The table lists volume per atom, density and lattice parameter c for 7 crystals of space group P-4 that contain sulfur, calculated with r2SCAN in VASP 6.6.1.

```
crystal,volume per atom (Å³),density (g/cm³),c (Å)
AlCuTeS,22.6,4.6,11.117
ZrSnSe2S2,31.4,3.8,10.651
InCuSeS,22.8,5.3,11.398
GaCuSeS,20.2,5.0,10.807
TlCuSeS,23.9,6.6,11.557
CuBSeS,15.4,5.0,9.346
AlCuSeS,19.9,4.2,10.749
```

A larger lattice parameter c tends to go with a higher density. AlCuSeS and CuBSeS break the pattern. The lattice parameter c of AlCuSeS is larger (10.749 Å against 9.346 Å), but its density is lower (4.2 g/cm³ against 5.0 g/cm³). Lattice parameter c ranges from 9.346 Å for CuBSeS to 11.557 Å for TlCuSeS. Replacing one element by its heavier group neighbours raises the lattice parameter c each time: AlCuSeS 10.749 Å, GaCuSeS 10.807 Å, InCuSeS 11.398 Å, TlCuSeS 11.557 Å.